Computed density, formation energy, mean nearest-neighbour distance and density of states near the Fermi level of crystals of four elements

The following 20 crystals of four elements were calculated with MS2 in VASP, and the table reports their density, formation energy, mean nearest-neighbour distance and density of states near the Fermi level.

```
crystal      structure  density (g/cm³)  formation energy (eV/atom)  mean nearest-neighbour distance (Å)  DOS within 0.2 eV of the Fermi level (states/eV per atom)
Li2PbBiSb         P4mm            6.635                       -0.09                                2.909                                                       0.43
Mg3SnTe2Se2       Pmmm            5.048                       -0.84                                2.861                                                       0.06
Mg3PtTe2Se2       Pmmm            6.319                       -0.67                                2.738                                                       0.31
Li2PbBiP          P4mm            6.392                       -0.15                                2.655                                                       0.39
AlCuAgRh         F-43m            8.980                       -0.22                                2.625                                                       0.44
Ti2TaMoSi4        Pmm2            6.787                       -0.30                                2.610                                                       0.41
Ti2W2Si3Ge        Pmm2            8.793                       -0.20                                2.604                                                       0.37
NbWSiGe           Pmm2            9.950                       -0.08                                2.565                                                       0.52
Nb2W2Si3Ge        Pmm2            9.594                       -0.09                                2.564                                                       0.53
Ta2W2Si3Ge        Pmm2           12.116                       -0.03                                2.563                                                       0.52
Li2PbBiN          P4mm            7.826                       -0.01                                2.335                                                       0.11
Si4Ge4SnC          R3m            4.350                        0.34                                2.281                                                       0.09
GaInAsN            R3m            6.035                        0.21                                2.241                                                       0.30
HfTaNbN3          P3m1           12.505                       -1.24                                2.199                                                       0.40
HfTaWN3           P3m1           15.285                       -0.83                                2.183                                                       0.38
TaW2MoN4          Amm2           14.223                       -0.45                                2.176                                                       0.43
HfTaVN3           P3m1           12.239                       -1.25                                2.154                                                       0.56
TiWCN              R3m           10.689                       -0.67                                2.122                                                       0.32
Al2In2PN3         Pmm2            4.983                       -0.49                                2.044                                                       0.07
Al3Ga2AsN4        Imm2            4.617                       -0.75                                1.977                                                       0.11
```

A higher density of states near the Fermi level usually goes with a higher density in this table. A case that does not fit is the comparison of Nb2W2Si3Ge (density of states near the Fermi level 0.53 states/eV per atom, density 9.594 g/cm³) with HfTaWN3 (density of states near the Fermi level 0.38 states/eV per atom, density 15.285 g/cm³), where the higher density of states near the Fermi level is accompanied by a lower density. The highest density of states near the Fermi level in the table belongs to HfTaVN3 (0.56 states/eV per atom), and the lowest to Mg3SnTe2Se2 (0.06 states/eV per atom). Averaged over the 3 crystals that contain niobium, the density of states near the Fermi level is 0.48 states/eV per atom. The remaining crystals average 0.31 states/eV per atom.